Crystals of space group Pm that contain nitrogen compared by density and volume per atom

Calculations with PBE in VASP 6.6.1 provide the density and volume per atom of the 9 crystals of space group Pm that contain nitrogen shown in the table below.

| crystal | density (g/cm³) | volume per atom (Å³) |
|---|---|---|
| GaIn3As2N2 | 6.045 | 20.330 |
| Y4AlGa3N8 | 4.825 | 15.140 |
| Y2AlGaN4 | 4.631 | 14.815 |
| AlGa3In4PN7 | 5.845 | 14.638 |
| AlIn3N4 | 6.093 | 14.562 |
| HfGe2N4 | 6.407 | 14.061 |
| YScInN3 | 6.118 | 13.150 |
| Nb4CN3 | 7.352 | 12.018 |
| Zr3TiNb2N6 | 7.246 | 11.294 |

A larger volume per atom is, for the most part, accompanied by a lower density. GaIn3As2N2 departs from this tendency. Its volume per atom is larger than that of Y2AlGaN4 (20.330 Å³ against 14.815 Å³), yet its density is higher (6.045 g/cm³ against 4.631 g/cm³). GaIn3As2N2 has the larger volume per atom yet the higher density. This is explained by its mean atomic mass, 74 u as opposed to 41 u for Y2AlGaN4, since density is simply the mean atomic mass over the volume per atom. The mean density is 5.337 g/cm³ among the 4 crystals that contain gallium and 6.643 g/cm³ among those that do not. A similar volume per atom does not guarantee a similar density: Y2AlGaN4 and AlIn3N4, at 14.815 Å³ and 14.562 Å³, have a density of 4.631 g/cm³ and 6.093 g/cm³ respectively. A calculation of this type says nothing about whether a given crystal can be made, and some of those listed here exist only on paper.